Using VASP with PBE, we calculated the band gap and mean nearest-neighbour distance of 10 films with (11-20) faces. Here are the numbers.

```
crystal          crystal structure   film  band gap (eV)  mean nearest-neighbour distance (Å)
MnZnTeO(11-20)                P3m1  3.9 Å          0.915                                2.097
Zn5Se2S3(11-20)                R3m  5.9 Å          2.390                                2.327
AlGaBiAs(11-20)                R3m  4.3 Å          1.311                                2.519
GaInAs2(11-20)                P3m1  6.3 Å          0.883                                2.524
Cs2O(11-20)                   R-3m  4.2 Å          0.740                                2.668
Ti(11-20)                      hcp  5.9 Å          0.000                                2.733
AgBiAsI(11-20)                P3m1  6.4 Å          0.000                                2.749
AgInTe2(11-20)                 R3m  7.0 Å          0.541                                2.759
ScNb(11-20)                WC type  9.2 Å          0.000                                2.778
LuScBiSb(11-20)                R3m  8.6 Å          0.000                                2.933
```

Broadly speaking, the crystals whose mean nearest-neighbour distance is larger are the ones whose band gap is smaller. For AgInTe2(11-20) against Ti(11-20) it works the other way: the larger mean nearest-neighbour distance belongs to AgInTe2(11-20) (2.759 Å against 2.733 Å), but the band gap of AgInTe2(11-20) is larger (0.541 eV against 0.000 eV).